The table lists the distance to the site's neighbours and substitution energy of 8 phosphorus-doped crystals, calculated with PBE+D3(BJ) in VASP.

| crystal | crystal structure | defect | mean distance to neighbours (Å) | substitution energy (eV) |
|---|---|---|---|---|
| Sb2As2Te3Se3 | R3m | P-doped, cell of 30 atoms | 2.752 | 1.043 |
| WMoTeS3 | P3m1 | P-doped, +3% biaxial strain in the (0001) plane, cell of 24 atoms | 2.457 | 1.357 |
| MoSeS | Cm | P-doped, cell of 24 atoms | 2.413 | 1.591 |
| MoS2 | P6_3/mmc | P-doped, +1.5% biaxial strain in the (0001) plane, cell of 24 atoms | 2.415 | 1.673 |
| WMoS4 | R3m | P-doped, +1% biaxial strain in the (0001) plane, cell of 24 atoms | 2.423 | 1.696 |
| Hf4TeSe6S | Pm | P-doped, cell of 24 atoms | 2.537 | 1.716 |
| HfSn4Se3S7 | Cm | P-doped, cell of 30 atoms | 2.611 | 1.827 |
| Li3LaSeC | P3m1 | P-doped, cell of 24 atoms | 2.524 | 1.829 |

No clear relation between substitution energy and distance to the site's neighbours is evident in this table. Averaged over the 3 crystals that contain tellurium, the substitution energy is 1.372 eV. For the remaining crystals the mean is 1.723 eV. Of all entries, the substitution energy is highest for P-doped Li3LaSeC, at 1.829 eV, and lowest for P-doped Sb2As2Te3Se3, at 1.043 eV. The defects considered are neutral. Their energies are given for exchange of atoms with the pure elements.